For 8 crystals of space group P-62c, the lattice parameter c, Young's modulus and formation energy were obtained from PET-OMat-S calculations in UPET and are collected in the following table.

| crystal | c (Å) | Young's modulus (GPa) | formation energy (eV/atom) |
|---|---|---|---|
| TaNbWC3 | 5.877 | 358 | -0.04 |
| Ta2NbC3 | 5.971 | 314 | -0.15 |
| Ta2NbP3 | 6.502 | 105 | -0.35 |
| Zr6SiSnB | 7.361 | 160 | -0.52 |
| HfTi2Te3 | 7.454 | 149 | -0.63 |
| Ca3Ag3AsP2 | 8.445 | 95 | -0.76 |
| Ca3Ag3As2P | 8.528 | 93 | -0.77 |
| NbVCrN3 | 5.578 | 332 | -0.84 |

In most cases, the lattice parameter c is smaller where the Young's modulus is higher. This tendency does not hold for TaNbWC3 and NbVCrN3. Although TaNbWC3 has the higher Young's modulus of the two (358 GPa against 332 GPa), its lattice parameter c, 5.877 Å, is larger than that of NbVCrN3, 5.578 Å. When the crystals are grouped, the 3 that contain phosphorus show a mean Young's modulus of 98 GPa, while the remainder show 263 GPa. The Young's modulus ranges from 93 GPa for Ca3Ag3As2P to 358 GPa for TaNbWC3.

Whether all of these crystals can actually be prepared is not shown by calculations of this type, and some of them exist only as theoretical structures.